Table of effective hole mass, effective electron mass, band gap and density for crystals that contain sulfur

PBEsol calculations in VASP give the effective hole mass, effective electron mass, band gap and density of the 17 crystals that contain sulfur listed here.

| crystal | structure | hole mass (mₑ) | electron mass (mₑ) | band gap (eV) | density (g/cm³) |
|---|---|---|---|---|---|
| LaCuTeS | P2_1/c | 0.26 | 0.26 | 0.34 | 6.7 |
| MgPbSeS | P-6m2 | 0.30 | 0.69 | 0.67 | 6.2 |
| Cd2PbS3 | Cc | 1.02 | 0.76 | 1.83 | 5.4 |
| MgCd5Se4S2 | P3m1 | 0.29 | 0.10 | 0.76 | 5.0 |
| Zn2Cd3TeS4 | I-4m2 | 0.48 | 0.10 | 0.36 | 5.0 |
| Zn3Be3Te2Se3S | P31m | 0.38 | 0.45 | 1.92 | 5.0 |
| Zn2Cd5S7 | R3m | 0.35 | 0.13 | 1.10 | 4.7 |
| Zn2SnS3 | P3m1 | 0.51 | 0.61 | 0.38 | 4.2 |
| CuBS2 | I-42d | 0.58 | 0.44 | 1.63 | 4.2 |
| Zn4SnS6 | Cc | 0.43 | 0.26 | 1.18 | 4.1 |
| Y2GaInS6 | P-6m2 | 0.61 | 0.17 | 0.30 | 4.0 |
| Sc2SO2 | P6_3/mmc | 0.88 | 0.78 | 1.94 | 3.8 |
| RbInS2 | I-42d | 0.76 | 0.31 | 1.87 | 3.7 |
| CsInS3 | P2_1/c | 1.86 | 0.59 | 2.02 | 3.5 |
| ZnH2SO5 | P-1 | 1.95 | 0.49 | 4.43 | 3.4 |
| Mg6TeSe3S2 | Pm | 0.53 | 0.20 | 1.70 | 3.1 |
| Mg3CdS4 | Cm | 0.61 | 0.23 | 2.57 | 2.8 |

In most cases, the crystals with the larger effective hole mass have the lower density. Compare Cd2PbS3 with Zn4SnS6: effective hole mass 1.02 mₑ against 0.43 mₑ, density 5.4 g/cm³ against 4.1 g/cm³. The effective hole mass of Cd2PbS3 is larger, and still its density is higher. Band gaps calculated with PBEsol are usually smaller than measured ones. Not all of these crystals need be makeable, and calculations of this kind cannot tell. Some exist only on paper.